Using r2SCAN within the unnamed code, we calculated the density, minimum optical phonon frequency and lattice parameter a of 6 crystals of space group F-43m that contain selenium. The results are collected in the table.

| crystal | density (g/cm³) | min. optical phonon at Γ (cm⁻¹) | a (Å) |
|---|---|---|---|
| LiInCo4Se8 | 6.008 | 96 | 10.30 |
| Al5CuSe8 | 4.707 | 88 | 10.54 |
| LiAlCo4Se8 | 5.725 | 108 | 10.15 |
| Ga5CuSe8 | 5.713 | 46 | 10.67 |
| In5CuSe8 | 5.898 | 39 | 11.27 |
| LiScCo4Se8 | 5.588 | 91 | 10.30 |

Crystals with a higher minimum optical phonon frequency tend to have a smaller lattice parameter a. In the series Al5CuSe8 10.54 Å, Ga5CuSe8 10.67 Å, In5CuSe8 11.27 Å, where a single element is replaced by the next member of its group, the lattice parameter a increases at every step.